Calculated change in volume per atom, substitution energy and distance to the site's neighbours for point defects in crystals that contain thallium

Here we look at 10 point defects in crystals that contain thallium. For each one, the table gives the change in volume per atom, substitution energy and distance to the site's neighbours as calculated with PET-OMat-S using UPET 0.3.1.

| crystal | crystal structure | defect | change in volume (%) | substitution energy (eV) | mean distance to neighbours (Å) |
|---|---|---|---|---|---|
| TlCl | rock salt | Mg-doped, cell of 32 atoms | −2.776 | −0.8 | 2.60 |
| In3TlN4 | P3m1 | Al-doped, cell of 32 atoms | −2.442 | −2.4 | 1.97 |
| TlPF6 | R-3m | Cd-doped, −1% biaxial strain in the (0001) plane, cell of 32 atoms | −1.885 | 2.1 | 3.07 |
| CsTlBrCl | P4mm | Pb-doped, cell of 32 atoms | −1.580 | 1.0 | 2.80 |
| NbTl3Se4 | I-43m | Ti-doped, cell of 32 atoms | −1.506 | −0.4 | 2.41 |
| NaIn2TlC2 | P-6m2 | Pb-doped, cell of 24 atoms | −0.540 | 0.2 | 3.63 |
| TlS | I4/mcm | Ge-doped, cell of 32 atoms | 0.345 | −0.9 | 2.26 |
| La3Ga2In3Tl | P3 | Cd-doped, cell of 27 atoms | 1.065 | 0.5 | 3.24 |
| VTl3Se4 | I-43m | Te-doped, cell of 32 atoms | 1.087 | 0.5 | 2.54 |
| InTlCu2Se4 | I-4 | Zn-doped, cell of 32 atoms | 1.310 | −0.7 | 2.51 |

As a general pattern, the distance to the site's neighbours tends to be larger where the substitution energy is higher. Some crystals may not follow it. Not every pair follows it. Compare Pb-doped CsTlBrCl and Pb-doped NaIn2TlC2: the substitution energy of Pb-doped CsTlBrCl is 1.0 eV, that of Pb-doped NaIn2TlC2 is 0.2 eV, but for the distance to the site's neighbours we find 2.80 Å for Pb-doped CsTlBrCl and 3.63 Å for Pb-doped NaIn2TlC2, so the distance to the site's neighbours of Pb-doped CsTlBrCl is smaller. Looking down the column, Cd-doped TlPF6 has the highest substitution energy in the table (2.1 eV), while Al-doped In3TlN4 has the lowest (−2.4 eV).

Keep in mind that the defects are neutral and that their energies are given for exchange of atoms with the pure elements.